For 8 crystals that contain selenium, the effective hole masses were calculated with LDA, using GPAW with local orbitals. The results are given in the table below. The calculations were performed on crystal structures previously relaxed with r2SCAN+D3(BJ). Unlike the other columns, the mean atomic mass comes from the formula alone, not from the calculations.

```
crystal             hole mass (mₑ)  mean atomic mass (u)
Ge3SnSe4S4 (P1)               0.52                 65.06
As2Se3 (Pnma)                 0.73                 77.35
Bi2Sb2TeSe2S3 (Pm)            0.51                104.32
Sn2SeS3 (Cm)                  0.55                 68.76
In2SeS (Cm)                   0.33                 85.17
Mo2SeS3 (Pm)                  0.79                 61.18
GeSnSe2S2 (P1)                0.53                 68.90
Ga4TeSe3 (P-3m1)              0.14                 80.43
```

The mean atomic mass and the effective hole mass mostly move in opposite directions. A crystal with a higher mean atomic mass usually has a smaller effective hole mass. Comparing As2Se3 with Ge3SnSe4S4 shows an exception. The mean atomic mass of As2Se3 is higher (77.35 u against 65.06 u), while its effective hole mass is larger (0.73 mₑ against 0.52 mₑ). Bi2Sb2TeSe2S3 and Ga4TeSe3 likewise go against the tendency. With a mean atomic mass of 104.32 u, Bi2Sb2TeSe2S3 is above Ga4TeSe3 at 80.43 u. Even so, the effective hole mass of Bi2Sb2TeSe2S3 is larger: 0.51 mₑ against 0.14 mₑ.